## Transverse speed of sound and maximum zone-centre phonon frequency without LO shift across crystals that contain chromium

Using PET-OMat-S as implemented in UPET 0.3.1, we obtain the transverse speed of sound and maximum zone-centre phonon frequency without LO shift of 11 crystals that contain chromium, shown in the table.

| crystal | transverse speed of sound (km/s) | max. phonon at Γ, no LO shift (cm⁻¹) |
|---|---|---|
| VCrN2 (Pmm2) | 6.127 | 704 |
| CrWMo2N4 (P-3m1) | 4.337 | 573 |
| Nb4CrN5 (I4/mmm) | 3.928 | 568 |
| CaCr4CoO8 (F-43m) | 3.516 | 686 |
| Ta5CrC3N3 (Imm2) | 3.505 | 754 |
| TaCrN2 (R-3m) | 3.131 | 530 |
| VCrAs2 (P-3m1) | 2.951 | 280 |
| Cr6GaPb (Pm-3) | 2.702 | 282 |
| MnCrTe2 (P4/mmm) | 2.055 | 163 |
| CrFeTe2 (Imm2) | 2.026 | 210 |
| CrGeTe2 (P-3m1) | 1.978 | 167 |

Crystals with a higher transverse speed of sound tend to have a higher maximum zone-centre phonon frequency without LO shift as well, although the trend is not strict. Compared with Ta5CrC3N3, CrWMo2N4 has a higher transverse speed of sound (4.337 km/s against 3.505 km/s) but a lower maximum zone-centre phonon frequency without LO shift (573 cm⁻¹ against 754 cm⁻¹), contrary to the trend. Ta5CrC3N3 has the highest maximum zone-centre phonon frequency without LO shift in the table (754 cm⁻¹), and MnCrTe2 has the lowest maximum zone-centre phonon frequency without LO shift (163 cm⁻¹).